This table collects calculated values of minimum direct gaps for 7 crystals of space group I4/mmm. The calculations used HSE06@PBE as implemented in GPAW. The crystal structures had been relaxed beforehand with a different method, PBEsol. The mean atomic mass is not a result of the calculations. It follows directly from the formula.

```
crystal,minimum direct gap (eV),mean atomic mass (u)
CsBrF,3.86,77.27
Sr3SeO2,3.40,62.30
BaO2,3.90,56.44
Li2PtH4,3.30,30.43
Li3SbO4,4.05,25.82
K2CaH4,4.73,17.47
K2MgH4,4.97,15.22
```

At 4.97 eV, the minimum direct gap of K2MgH4 is the largest in the table. At the other end stands Li2PtH4, with 3.30 eV. On the whole, the crystals with the higher mean atomic mass are those with the smaller minimum direct gap. Compare CsBrF with Li2PtH4. The mean atomic mass is 77.27 u for CsBrF and 30.43 u for Li2PtH4. The minimum direct gap, however, is 3.86 eV for CsBrF and 3.30 eV for Li2PtH4, so it is larger for CsBrF. A mean minimum direct gap of 4.33 eV holds for the 3 crystals that contain hydrogen. The rest have a mean of 3.80 eV.